Below are 12 crystals that contain gallium with their mean nearest-neighbour distance, Debye temperature, Poisson's ratio and effective electron mass. All values are calculated, with PBE in VASP.

| crystal | structure | mean nearest-neighbour distance (Å) | elastic Debye temperature (K) | Poisson's ratio | electron mass (mₑ) |
|---|---|---|---|---|---|
| YAl2GaO6 | R3 | 1.9499 | 619 | 0.30 | 0.38 |
| ScGaInN3 | P-3m1 | 2.2350 | 565 | 0.28 | 0.30 |
| Ga3BP4 | P-43m | 2.1747 | 502 | 0.22 | 0.28 |
| ScGaInN3 | P2_1/m | 2.2055 | 561 | 0.28 | 0.17 |
| Al2Ga4As3P3 | P3m1 | 2.4205 | 387 | 0.24 | 0.12 |
| ZnGaInTe4 | I-4 | 2.7069 | 177 | 0.25 | 0.09 |
| AlGaIn2S6 | R3 | 2.4405 | 316 | 0.34 | 0.09 |
| GaInP2 | P-4m2 | 2.4493 | 346 | 0.25 | 0.07 |
| Ga2In3P5 | I-4m2 | 2.4886 | 333 | 0.26 | 0.06 |
| GaAlAs2 | P3m1 | 2.4825 | 346 | 0.25 | 0.06 |
| Al2GaSb2As | Imm2 | 2.5615 | 292 | 0.25 | 0.05 |
| AlGa2As3 | P3m1 | 2.4842 | 342 | 0.24 | 0.04 |

- Where the Debye temperature is higher, the mean nearest-neighbour distance tends to be smaller.
- One deviation concerns ScGaInN3 (P-3m1) and Ga3BP4: with 565 K against 502 K, ScGaInN3 (P-3m1) has the higher Debye temperature, yet its mean nearest-neighbour distance, 2.2350 Å, is larger than the 2.1747 Å of Ga3BP4.
- GaAlAs2 and AlGaIn2S6 also go against the tendency: GaAlAs2 has the higher Debye temperature (346 K against 316 K), yet its mean nearest-neighbour distance is larger than that of AlGaIn2S6 (2.4825 Å against 2.4405 Å).
- The Debye temperature of YAl2GaO6, 619 K, is the highest in the table, and that of ZnGaInTe4, 177 K, is the lowest.